## Results for crystals that contain hafnium: formation energy, density and mean nearest-neighbour distance

Here are the formation energy, density and mean nearest-neighbour distance of 10 crystals that contain hafnium. None of these values is taken from experiment: each comes from my own OFR2 calculation in VASP.

```
crystal,structure,formation energy (eV/atom),density (g/cm³),mean nearest-neighbour distance (Å)
KSrHf2O6,P4/mmm,-3.07,6.9,2.2198
HfSiO4,I4_1/amd,-3.27,7.0,1.7106
Ba2HfTiO6,Fm-3m,-3.41,7.4,2.1689
Hf2Al3Rh,R-3m,-0.70,9.1,2.7057
HfNbSi,Ima2,-0.68,9.7,2.6481
Hf2AlC,R-3m,-0.76,10.1,2.4353
Hf2TiN,Cmmm,-0.94,10.8,2.1688
Hf2InC,P6_3/mmc,-0.84,11.6,2.4711
HfWSi,Ima2,-0.43,13.5,2.5903
Hf2TaN,Cmmm,-0.88,14.4,2.1881
```

The formation energy ranges from -3.41 eV/atom for Ba2HfTiO6 up to -0.43 eV/atom for HfWSi. In most cases, the crystal with the higher formation energy also has the larger mean nearest-neighbour distance. I note an exception in HfWSi and Hf2Al3Rh: HfWSi has the higher formation energy (-0.43 eV/atom, against -0.70 eV/atom for Hf2Al3Rh), while its mean nearest-neighbour distance of 2.5903 Å is smaller than the 2.7057 Å of Hf2Al3Rh. Averaged over the 3 crystals that contain oxygen, the formation energy is -3.25 eV/atom. The remaining crystals average -0.75 eV/atom.